# Films with (10-11) faces that contain nitrogen: surface energy and band gap

For 6 films with (10-11) faces that contain nitrogen, surface energy and band gap were calculated with PBEsol using VASP. The results are given below.

```
crystal         crystal structure    film  surface energy (J/m²)  band gap (eV)
Li2ZrN2(10-11)              P-3m1   7.5 Å                    2.1          0.971
Li2SnN2(10-11)              P-3m1   7.5 Å                    1.3          0.859
MgZn2N2(10-11)              P-3m1   7.7 Å                    1.1          0.427
Hf2SeN2(10-11)              P-3m1  11.2 Å                    2.2          0.000
TaN(10-11)                  P-62m   9.7 Å                    2.7          0.000
Mo2N(10-11)                  R-3m  12.3 Å                    2.6          0.000
```

A higher surface energy mostly goes with a smaller band gap in this table. Compared with MgZn2N2(10-11), Li2ZrN2(10-11) has a higher surface energy (2.1 J/m² against 1.1 J/m²) but a larger band gap (0.971 eV against 0.427 eV), contrary to the tendency. The highest surface energy in the table belongs to TaN(10-11) (2.7 J/m²), the lowest to MgZn2N2(10-11) (1.1 J/m²).